## Mean nearest-neighbour distance and density of crystals of space group F-43m

This table gives 19 crystals of space group F-43m with their mean nearest-neighbour distance and density, calculated in GPAW with r2SCAN. Mean atomic mass is not a calculated result. It follows from the formula.

```
crystal   mean nearest-neighbour distance (Å)  mean atomic mass (u)  density (g/cm³)
ZrHfV4                                  2.740                  78.9            7.981
SiGe5N8                                 1.882                  35.9            6.191
Li2InCu                                 2.724                  48.1            5.129
Mg2AuGe                                 2.891                  79.6            7.103
Li2InAg                                 2.838                  59.1            5.583
Ni2CuSn                                 2.568                  74.9            9.537
Li2InAu                                 2.812                  81.4            7.902
CsClO4                                  1.769                  38.7            3.151
TiAlPt4                                 2.745                 142.5           14.346
TaAlCuAg                                2.721                  94.8           10.155
In2AuSb                                 3.163                 137.1            9.349
V4FeS8                                  2.304                  39.7            3.669
AlCu2Ag                                 2.613                  65.5            7.920
GeSn14C                                 2.610                 109.2            5.752
LuYAuOs                                 2.985                 162.8           13.202
TaAlCoAg                                2.680                  93.7           10.493
CdAu5                                   2.904                 182.9           15.554
Ag2AuGe                                 2.844                 121.3           11.377
TaCo4Mo                                 2.473                  85.4           11.712
```

Mean nearest-neighbour distance tends to be larger where mean atomic mass is higher. Compare GeSn14C and Li2InAg. GeSn14C has a higher mean atomic mass (109.2 u vs 59.1 u), but its mean nearest-neighbour distance is smaller: 2.610 Å vs 2.838 Å.